Runs in FLEUR MaX-R8.1 with WC gave the densities of states near the Fermi level of the 13 crystals that contain iridium listed in the table. The crystal structures had been relaxed with PBEsol before these calculations. Unlike the other columns, the mean atomic mass followed directly from the formula.

```
crystal	structure	DOS within 0.2 eV of the Fermi level (states/eV per atom)	mean atomic mass (u)
Pt7Ir	Cmmm	1.7	194.72
PtIr	P4/mmm	1.4	193.65
Co4PdPt2Ir	P2/m	1.1	115.57
IrMo2	fluorite	1.0	128.04
IrRu	P-3m1	0.8	146.64
BaIr2P2	I4/mmm	0.5	116.74
Ga2Cd4AgIr	R3m	0.4	111.15
CuIrGe2	Pnnm	0.4	100.26
In2Cd4AgIr	R3m	0.4	122.42
IrSn	P6/mmm	0.3	155.47
Al3NiAgIr	P4mm	0.3	73.29
CoPtIr2Si4	Pm	0.3	93.85
NiPt2IrSi4	Pm	0.2	94.18
```

Crystals with a higher mean atomic mass mostly had a higher density of states near the Fermi level as well. Against this tendency, the density of states near the Fermi level of IrSn (0.3 states/eV per atom) was lower than that of Co4PdPt2Ir (1.1 states/eV per atom), even though IrSn had the higher mean atomic mass (155.47 u against 115.57 u). For the 5 crystals that contain platinum, the mean density of states near the Fermi level came to 0.9 states/eV per atom. For the remaining crystals it came to 0.5 states/eV per atom. Pt7Ir came out with the highest density of states near the Fermi level (1.7 states/eV per atom), while NiPt2IrSi4 had the lowest density of states near the Fermi level (0.2 states/eV per atom).